The values of surface energy, electron affinity and mean nearest-neighbour distance in the table come from PBE calculations in GPAW on 8 films with (100) faces.

| crystal | crystal structure | film | surface energy (J/m²) | electron affinity (eV) | mean nearest-neighbour distance (Å) |
|---|---|---|---|---|---|
| TiBrCl(100) | P4/nmm | 9.2 Å | 0.09 | 3.36 | 2.622 |
| ZrGeO4(100) | I-4m2 | 3.9 Å | 0.67 | 4.60 | 1.884 |
| Ga3SbAs2(100) | I-4m2 | 6.3 Å | 0.54 | 4.59 | 2.532 |
| GaInTeSe(100) | C2 | 4.2 Å | 0.12 | 3.99 | 2.672 |
| GeSe2(100) | Fdd2 | 12.7 Å | 0.25 | 4.26 | 2.374 |
| K2PdAs2(100) | Cmcm | 13.2 Å | 0.29 | 2.31 | 2.802 |
| AlB2N3(100) | Imm2 | 5.5 Å | 1.67 | 3.10 | 1.558 |
| Na3AsSe4(100) | P-42_1c | 14.8 Å | 0.21 | 4.74 | 2.598 |

Of all entries, AlB2N3(100) has the highest surface energy, at 1.67 J/m², and TiBrCl(100) has the lowest, at 0.09 J/m². A larger mean nearest-neighbour distance tends to go with a lower surface energy in this set.

One exception involves K2PdAs2(100) and TiBrCl(100). The mean nearest-neighbour distance of K2PdAs2(100) is larger (2.802 Å against 2.622 Å), but its surface energy is higher (0.29 J/m² against 0.09 J/m²). Averaged over the 3 crystals that contain selenium, the surface energy comes to 0.19 J/m², against 0.65 J/m² for the rest.